Here we look at 11 crystals that contain chlorine. Their band gaps, as listed below, are results of calculations with rev-vdW-DF2, performed in CP2K 2026.2. These calculations start from crystal structures that had been relaxed with r2SCAN. We should point out that the mean atomic mass is simply obtained from the formula and was not calculated.

| crystal | band gap (eV) | mean atomic mass (u) |
|---|---|---|
| Cs2LiYCl6 (Fm-3m) | 4.90 | 57.4 |
| Li5Cl2F3 (R-3m) | 4.61 | 16.3 |
| CsLuBr2Cl2 (R3m) | 4.15 | 89.8 |
| Cs3RbLi2In2Cl12 (R3m) | 3.27 | 57.7 |
| CsLiSn4Cl10 (I422) | 2.90 | 60.6 |
| Ga4Cl7 (R-3m) | 2.89 | 47.9 |
| KLiSn4Cl10 (I422) | 2.87 | 54.7 |
| NaLiSn4Cl10 (I422) | 2.75 | 53.7 |
| Na2Hf3Cl8 (R3m) | 0.30 | 66.5 |
| K2WCl6 (Fm-3m) | 0.00 | 52.7 |
| Ca3Cu2Cl2O4 (I4/mmm) | 0.00 | 34.7 |

For the crystals listed, band gap and mean atomic mass appear to be unrelated.